A table of point defects in crystals that contain lead with distance to the site's neighbours and change in volume per atom

The table below has 14 point defects in crystals that contain lead in it. The columns are distance to the site's neighbours and change in volume per atom. None of it is measured. It all comes from PBE runs in Quantum ESPRESSO 7.5.

| crystal | crystal structure | defect | mean distance to neighbours (Å) | change in volume (%) |
|---|---|---|---|---|
| SnPbTe2 | R-3m | 25% Sb | 3.20 | −1.27 |
| SnPb3S4 | P4/mmm | 12.5% I | 3.16 | 6.13 |
| ZrTi2Pb3O9 | P4mm | Li-doped, cell of 30 atoms | 2.05 | −1.09 |
| PdPb2 | I4/mcm | Ag-doped, cell of 24 atoms | 3.07 | 1.33 |
| Ba5Al5Pb | P-6m2 | Sr-doped, cell of 33 atoms | 3.50 | −0.99 |
| Sn4PbSe5 | I4/mmm | 20% As | 2.98 | −2.61 |
| Pb6Te5Se | C2/m | As-doped, cell of 24 atoms | 3.05 | −2.35 |
| PbTiO3 | P4mm | 16.7% N | 1.86 | −2.39 |
| MgPbSeS | Cm | 25% Cl, −1.6% biaxial strain in the (11-20) plane | 2.94 | 0.85 |
| Zn2Pb4Te5Se | Pm | 20% P | 2.87 | −6.34 |
| Au2PbP2 | Cmcm | 16.7% Al | 3.13 | −1.38 |
| SrAg4PbO4 | C2 | Cl-doped, cell of 30 atoms | 2.59 | 5.80 |
| HfTiPb2O6 | Pmm2 | 16.7% F | 2.06 | 0.73 |
| La2SnPbO6 | R-3 | In-doped, cell of 40 atoms | 2.46 | −1.52 |

For the distance to the site's neighbours, the two ends are Sr-doped Ba5Al5Pb at 3.50 Å and PbTiO3 with 16.7% N at 1.86 Å. Compare the change in volume per atom with the distance to the site's neighbours. There's no clear pattern in this table. Split the table. The 3 crystals that contain titanium have a mean distance to the site's neighbours of 1.99 Å. The others have 3.00 Å. The change in volume per atom of As-doped Pb6Te5Se is −2.35 %. For PbTiO3 with 16.7% N it's −2.39 %. Almost the same. But the distance to the site's neighbours is 3.05 Å for one and 1.86 Å for the other.